For 8 films that contain germanium, we calculated the mean nearest-neighbour distance and surface energy with PET-OMat-S, using UPET 0.3.1. The results are collected in the table that follows.

```json
[
  {"crystal": "NbIrGe(010)", "crystal structure": "Pnma", "film": "3.9 Å", "mean nearest-neighbour distance (Å)": 2.54, "surface energy (J/m²)": 1.7},
  {"crystal": "WSiGe(110)", "crystal structure": "I4mm", "film": "9.3 Å", "mean nearest-neighbour distance (Å)": 2.57, "surface energy (J/m²)": 1.7},
  {"crystal": "SiGeN2O(100)", "crystal structure": "P2_1", "film": "19.3 Å", "mean nearest-neighbour distance (Å)": 1.70, "surface energy (J/m²)": 1.7},
  {"crystal": "CoIrGe2(100)", "crystal structure": "P2_1", "film": "9.5 Å", "mean nearest-neighbour distance (Å)": 2.39, "surface energy (J/m²)": 1.3},
  {"crystal": "NiGe(010)", "crystal structure": "Pmmn", "film": "10.1 Å", "mean nearest-neighbour distance (Å)": 2.38, "surface energy (J/m²)": 1.1},
  {"crystal": "ZrGeO4(001)", "crystal structure": "I4_1/a", "film": "10.5 Å", "mean nearest-neighbour distance (Å)": 1.85, "surface energy (J/m²)": 0.8},
  {"crystal": "Cu2GeTeS2(100)", "crystal structure": "Imm2", "film": "5.9 Å", "mean nearest-neighbour distance (Å)": 2.31, "surface energy (J/m²)": 0.3},
  {"crystal": "Na3AlGeSe(010)", "crystal structure": "Ima2", "film": "13.8 Å", "mean nearest-neighbour distance (Å)": 2.77, "surface energy (J/m²)": 0.2}
]
```

There is no evident pattern connecting the mean nearest-neighbour distance with the surface energy among these crystals.